For 16 point defects in crystals that contain germanium I calculated outward shift of the neighbours, maximum gap near the Fermi level, maximum shift of a host atom and defect formation energy with PBE. The runs were done in GPAW, and the results are in the table.

```
crystal    crystal structure                                                       defect  mean outward shift of neighbours (Å)  max. gap near the Fermi level (eV)  max. shift of a host atom (Å)  defect formation energy (eV)
Si2GeN4                   Pm                   Si vacancy (site 4 of 4), cell of 27 atoms                                  0.43                                 2.4                           0.85                         10.12
Hf2GeSnO8               Cmm2                    O vacancy (site 3 of 4), cell of 23 atoms                                 -0.06                                 1.3                           0.40                          4.04
GeC                   P6_3mc             C-on-Ge antisite (site 1 of 3), cell of 36 atoms                                 -0.32                                 1.9                           0.32                          3.33
TiPtGe          half-Heusler                                 Pt vacancy, cell of 23 atoms                                 -0.14                                 0.6                           0.20                          3.15
Si3GeO8                 Cmmm            Ge-on-Si antisite (site 2 of 2), cell of 24 atoms                                  0.07                                 3.3                           0.08                          3.03
SiGe3S8                   C2                    S vacancy (site 3 of 4), cell of 23 atoms                                 -0.33                                 1.1                           0.64                          1.57
GeP                        –      Ge-on-P antisite (site 3 of 3), sheet, cell of 36 atoms                                 -0.05                                 1.5                           0.13                          1.30
Ge2SnN4                 Imma          N vacancy (next to 3 Ge and 1 Sn), cell of 27 atoms                                  0.01                                 0.4                           0.13                          1.28
GeSiC2                 P-4m2                          Ge-on-Si antisite, cell of 32 atoms                                  0.08                                 1.5                           0.08                          1.26
Ge5Te4S                   Cm                   Ge vacancy (site 2 of 5), cell of 29 atoms                                  0.30                                 0.7                           0.46                          0.43
Ge2TeS                    Cm                           Te-on-S antisite, cell of 36 atoms                                  0.19                                 0.5                           0.22                          0.40
Si7Ge                  P-43m  Ge-on-Si antisite (next to 1 Ge and 3 Si), cell of 32 atoms                                  0.04                                 0.4                           0.04                         -0.03
Si5Ge3                  C2/c            Ge-on-Si antisite (site 3 of 3), cell of 32 atoms                                  0.04                                 0.6                           0.05                         -0.03
Si2Ge                   Imm2                          Si-on-Ge antisite, cell of 30 atoms                                 -0.04                                 0.7                           0.04                         -0.09
Si4Ge                   Imma                          Si-on-Ge antisite, cell of 30 atoms                                 -0.04                                 0.5                           0.04                         -0.09
SiGe                wurtzite                          Si-on-Ge antisite, cell of 48 atoms                                 -0.04                                 0.4                           0.05                         -0.15
```

There is a positive tendency between maximum gap near the Fermi level and defect formation energy. Where the maximum gap near the Fermi level is larger, the defect formation energy is mostly higher too. The tendency breaks for the Si-on-Ge antisite in Si2Ge and the N vacancy in Ge2SnN4. Although the maximum gap near the Fermi level of the Si-on-Ge antisite in Si2Ge (0.7 eV) is larger than that of the N vacancy in Ge2SnN4 (0.4 eV), the defect formation energy of the Si-on-Ge antisite in Si2Ge (-0.09 eV) is lower than that of the N vacancy in Ge2SnN4 (1.28 eV). The defects are neutral, and their energies are for atoms exchanged with the pure elements.